# Calculated volume per atom, formation energy and net spin moment per atom outside the frozen 4f shells for crystals of four elements

The table lists volume per atom, formation energy and net spin moment per atom outside the frozen 4f shells for 7 crystals of four elements. All values were calculated with PBE in VASP 6.6.1.

| crystal | structure | volume per atom (Å³) | formation energy (eV/atom) | net moment per atom, without frozen 4f (μB) |
|---|---|---|---|---|
| Ho5Mn3Co18B4 | P6/mmm | 12.6 | -0.246 | 0.705 |
| SmFe6As3P | P-6m2 | 13.3 | -0.421 | 0.000 |
| TmMn2GeC | Cmcm | 14.0 | -0.407 | 0.569 |
| PrMn6Si2Ge4 | P6/mmm | 14.6 | -0.267 | 0.909 |
| Nd2Fe6OsGe4 | R-3m | 18.0 | 0.035 | 0.662 |
| Sm3NiGeS7 | P6_3 | 21.3 | -1.703 | 0.083 |
| Ba2PrNiSe5 | Cmc2_1 | 30.8 | -1.717 | 0.066 |

The formation energy ranges from -1.717 eV/atom for Ba2PrNiSe5 to 0.035 eV/atom for Nd2Fe6OsGe4. Sorting by formation energy brings out a trend. A higher formation energy generally means a larger net spin moment per atom outside the frozen 4f shells. Against the trend, Nd2Fe6OsGe4 has a higher formation energy than PrMn6Si2Ge4, 0.035 eV/atom against -0.267 eV/atom, and a net spin moment per atom outside the frozen 4f shells that is smaller, 0.662 μB against 0.909 μB. Of the crystals listed, 3 contain manganese. For them the formation energy averages -0.307 eV/atom. The remaining crystals average -0.952 eV/atom.